Calculated densities of states near the Fermi level for crystals of space group R32

For 6 crystals of space group R32, the densities of states near the Fermi level were calculated with PBE using VASP, and the results are collected in the table. The geometries came from an earlier relaxation with PBEsol. The mean atomic mass in the table was not a result of the calculations but followed from the formula of each crystal.

```
crystal    DOS within 0.2 eV of the Fermi level (states/eV per atom)  mean atomic mass (u)
Cr3Ga2Mo3                                                      0.629                  72.9
Cr3Mo3Si2                                                      0.639                  62.5
Cr3Mo3Ge2                                                      0.679                  73.6
Cr3Mo3Sn2                                                      0.809                  85.2
Cr3Mo3Pb2                                                      0.830                 107.3
Ta3Nb3Ge2                                                      1.214                 120.9
```

Across the table, the density of states near the Fermi level was generally higher for crystals whose mean atomic mass was higher. Comparing Cr3Ga2Mo3 with Cr3Mo3Si2 went against the tendency: the mean atomic mass of Cr3Ga2Mo3 was higher (72.9 u against 62.5 u), yet its density of states near the Fermi level was lower (0.629 states/eV per atom against 0.639 states/eV per atom). The highest density of states near the Fermi level in the table was found for Ta3Nb3Ge2 (1.214 states/eV per atom), the lowest density of states near the Fermi level for Cr3Ga2Mo3 (0.629 states/eV per atom).